This table covers 16 crystals that contain boron. Its columns give the density and volume per atom. The numbers come from PET-OMat-S calculations run in UPET. The mean atomic mass was not computed by the program. It is simply worked out from the formula.

```
crystal     structure  density (g/cm³)  mean atomic mass (u)  volume per atom (Å³)
MnB              Cmcm            6.562                  32.9                  8.32
Al2InBP4           Pm            3.231                  37.9                 19.50
Mg2NiIr5B2     P4/mbm           14.068                 109.0                 12.87
YPd3B           Pm-3m            8.644                  83.8                 16.10
VB2              R-3m            4.794                  24.2                  8.38
VB               Cmcm            5.625                  30.9                  9.11
Fe5SiB2        I4/mcm            7.045                  41.1                  9.69
Al3B2N5           R3m            3.253                  17.3                  8.81
AlB2Sb2P        I-4m2            4.681                  53.8                 19.10
Ga2BAs3          Imm2            5.171                  62.5                 20.07
LaRh2B2C       I4/mmm            8.021                  63.1                 13.05
La2AlBO6       P4/mmm            6.611                  41.2                 10.34
BP            WC type            3.317                  20.9                 10.46
B2PN             P3m1            3.140                  16.7                  8.81
Sc2BN3           Immm            4.014                  23.8                  9.84
B2AsP            P3m1            4.112                  31.9                 12.87
```

The volume per atom is largest for Ga2BAs3. Its value is 20.07 Å³. The volume per atom is smallest for MnB. Its value is 8.32 Å³. Now compare the mean atomic mass with the volume per atom. Crystals with a higher mean atomic mass mostly have a larger volume per atom as well. This is a tendency, not a strict rule. The trend has exceptions, and MnB and BP are one example. MnB has a higher mean atomic mass than BP (32.9 u versus 20.9 u). Still, the volume per atom of MnB is smaller (8.32 Å³ versus 10.46 Å³). Now split the table into two groups. 3 crystals contain nitrogen. Their mean volume per atom is 9.15 Å³. The remaining crystals have a mean volume per atom of 13.07 Å³.

Keep one limit in mind. These calculations do not show whether all of these crystals can be made. Some are known only on paper.